The transverse speed of sound, elastic constant C11 and minimum optical phonon frequency of crystals of space group P31m

What follows is a table of 12 crystals of space group P31m together with their transverse speed of sound, elastic constant C11 and minimum optical phonon frequency. The values are not measured but calculated, using PET-OMat-S as implemented in UPET.

| crystal | transverse speed of sound (km/s) | C11 (GPa) | min. optical phonon at Γ (cm⁻¹) |
|---|---|---|---|
| MgCd3Cu2O6 | 1.813 | 119.65 | 66 |
| ZnCd5SeS5 | 2.000 | 78.07 | 45 |
| AlGa5Sb6 | 2.328 | 83.97 | 42 |
| Al6AsN5 | 5.118 | 278.48 | 167 |
| AlGa2In3Sb6 | 2.032 | 70.05 | 33 |
| Hg3SeS2 | 1.439 | 65.70 | 24 |
| In5BN6 | 3.068 | 220.19 | 94 |
| Al3Ga3As2PN3 | 3.281 | 138.74 | 94 |
| ScAl2Ga3N6 | 4.480 | 306.88 | 168 |
| MgCd5SeS5 | 1.991 | 75.93 | 45 |
| In6AsN5 | 2.640 | 166.65 | 70 |
| Ga6AsN5 | 3.802 | 255.99 | 113 |

The minimum optical phonon frequencies range from 24 cm⁻¹ for Hg3SeS2 up to 168 cm⁻¹ for ScAl2Ga3N6. A tendency can be seen between the two properties, in that a higher elastic constant C11 usually comes with a higher minimum optical phonon frequency. The tendency does not hold everywhere. Compared with MgCd5SeS5, AlGa5Sb6 has the higher elastic constant C11 (83.97 GPa against 75.93 GPa) but a minimum optical phonon frequency that is lower, 42 cm⁻¹ against 45 cm⁻¹. A mean minimum optical phonon frequency of 118 cm⁻¹ is found for the 6 crystals that contain nitrogen, and of 42 cm⁻¹ for the rest.

Whether all of these crystals can be made is not something these calculations can tell, and several of them are known only on paper.